Listed below are 7 crystals of space group I4/mmm that contain nitrogen. Their bulk modulus, elastic constant C13 and maximum zone-centre phonon frequency without LO shift were calculated in the unnamed code with r2SCAN.

| crystal | bulk modulus (GPa) | C13 (GPa) | max. phonon at Γ, no LO shift (cm⁻¹) |
|---|---|---|---|
| Lu3InN4 | 183.9 | 106 | 491.46 |
| Zr3CN2 | 251.7 | 115 | 546.98 |
| Zr3HfN4 | 268.2 | 118 | 501.44 |
| Ti2MoN3 | 313.4 | 144 | 603.47 |
| Ti2MoCN2 | 308.8 | 130 | 625.44 |
| Zr2HfN3 | 266.1 | 119 | 509.00 |
| HfTi2CN2 | 269.4 | 127 | 636.16 |

Mostly, a crystal with a higher maximum zone-centre phonon frequency without LO shift also has a higher elastic constant C13. Against the trend, HfTi2CN2 has a higher maximum zone-centre phonon frequency without LO shift than Ti2MoN3, 636.16 cm⁻¹ against 603.47 cm⁻¹, while its elastic constant C13 of 127 GPa is lower than the 144 GPa of Ti2MoN3.

Maximum zone-centre phonon frequency without LO shift is highest for HfTi2CN2 (636.16 cm⁻¹) and lowest for Lu3InN4 (491.46 cm⁻¹). 3 crystals contain titanium. Their mean maximum zone-centre phonon frequency without LO shift is 621.69 cm⁻¹, that of the others 512.22 cm⁻¹.